Formation energies of crystals that contain lead from calculation

We calculated the formation energies of 17 crystals that contain lead using PBEsol as implemented in SIESTA, and the results are collected in the following table. The column of mean atomic masses is derived from the formulas and is not a result of the calculations.

| crystal | structure | formation energy (eV/atom) | mean atomic mass (u) |
|---|---|---|---|
| PdPb4 | Ccce | -0.1021 | 187 |
| SnPb3 | I-42d | 0.0823 | 185 |
| Ni3Pt3Pb2 | P-4m2 | 0.0923 | 147 |
| GePb3Te3Se | P4/mmm | -0.3373 | 145 |
| Ge3Sn4Pb3 | Imm2 | 0.1810 | 131 |
| Sn2PbTe2Se | P3m1 | -0.3993 | 130 |
| Pb4SeS3 | Pm-3m | -0.6183 | 125 |
| La4Sn3PbO4 | I4mm | -2.3132 | 99 |
| K2CuPbBr6 | Fm-3m | -1.2104 | 83 |
| Cu2PbO2 | I4_1/amd | -0.6283 | 73 |
| ZrRuPb2O6 | Fm-3m | -1.8686 | 70 |
| Ba2SnPbO6 | Fm-3m | -2.0254 | 70 |
| Zn3PbS4 | Pm-3m | -0.4190 | 66 |
| BaSrSnPbO6 | F-43m | -1.9830 | 65 |
| Ru2SnPbO6 | P4/mmm | -1.0434 | 62 |
| BaZr2PbO6 | Pmm2 | -3.0513 | 62 |
| SrGe2PbO6 | Fm-3m | -1.8935 | 54 |

- The formation energy ranges from -3.0513 eV/atom for BaZr2PbO6 to 0.1810 eV/atom for Ge3Sn4Pb3.
- In general, a higher formation energy goes along with a higher mean atomic mass in this set.
- This trend does not hold for every pair, however. Of Ru2SnPbO6 and La4Sn3PbO4, Ru2SnPbO6 has the higher formation energy (-1.0434 eV/atom against -2.3132 eV/atom), yet its mean atomic mass (62 u) is lower than that of La4Sn3PbO4 (99 u).